## Change in volume per atom and distance to the site's neighbours across point defects in crystals that contain platinum

This entry collects the change in volume per atom and distance to the site's neighbours of 9 point defects in crystals that contain platinum. All values come from PET-MAD-S 1.6 calculations run in UPET.

| crystal | crystal structure | defect | change in volume (%) | mean distance to neighbours (Å) |
|---|---|---|---|---|
| PtBi2 | P31m | In-doped, cell of 27 atoms | −1.0 | 2.762 |
| Pt2MoSi3 | Pmc2_1 | Ga-doped, cell of 24 atoms | 0.5 | 2.634 |
| BaPtP | P2_13 | 12.5% Te | 3.2 | 2.719 |
| Ni3PtSi4 | Pm | 16.7% Pd | 2.9 | 2.602 |
| Ga7Pt3 | Im-3m | Ge-doped, cell of 40 atoms | 0.1 | 2.592 |
| Ni3PtSi8 | P4/mmm | Fe-doped, cell of 24 atoms | −0.7 | 2.299 |
| Ni4Pt3SiGe3 | P3m1 | 16.7% Sb | 3.3 | 2.628 |
| Cu3Pt | Cu3Au type | Ni-doped, cell of 32 atoms | −1.3 | 2.550 |
| Pt2Bi3 | P6_3/mmc | 16.7% Pb | −0.6 | 2.862 |

The largest distance to the site's neighbours in the set belongs to Pt2Bi3 with 16.7% Pb (2.862 Å), and the smallest belongs to Fe-doped Ni3PtSi8 (2.299 Å). Plotted against each other, the change in volume per atom and the distance to the site's neighbours of these crystals scatter without a clear trend. Averaged over the 3 crystals that contain nickel, the distance to the site's neighbours is 2.510 Å, against 2.687 Å for the rest.